Calculations with PBEsol, run in the unnamed plane-wave code, provide the density and lattice parameter a of the 8 crystals of space group P6_222 that contain silicon in the table below.

| crystal | density (g/cm³) | a (Å) |
|---|---|---|
| SiO2 | 2.4 | 5.08 |
| Al2Si | 2.9 | 4.75 |
| VSi2 | 4.8 | 4.52 |
| CrSi2 | 5.2 | 4.37 |
| MoSi2 | 6.4 | 4.57 |
| TaSi2 | 9.2 | 4.76 |
| WSi2 | 10.0 | 4.58 |
| SrPt2Si | 10.6 | 6.16 |

The lattice parameter a ranges from 4.37 Å for CrSi2 to 6.16 Å for SrPt2Si. We find no clear pattern between the density and the lattice parameter a in these crystals.